For 7 sheets that contain tin I ran PBE+D3(BJ) calculations in VASP. The table gives the resulting work function and energy above the bulk.

| crystal | form | work function (eV) | energy above the bulk (J/m²) |
|---|---|---|---|
| NbWSn2S8 | single layer | 5.891 | 0.4 |
| ZrTi2SnTe8 | 2 layers | 4.964 | 0.5 |
| VSn2Se4S2 | single layer | 5.690 | 0.4 |
| VSnSe3S | single layer | 5.426 | 0.5 |
| TaSn2SeS5 | 2 layers | 5.750 | 0.4 |
| Zr2HfSnSe8 | 2 layers | 5.627 | 0.4 |
| Zr3SnS8 | 2 layers | 6.494 | 0.4 |

Where the work function is larger, the energy above the bulk is mostly lower. The work function ranges from 4.964 eV for ZrTi2SnTe8 to 6.494 eV for Zr3SnS8.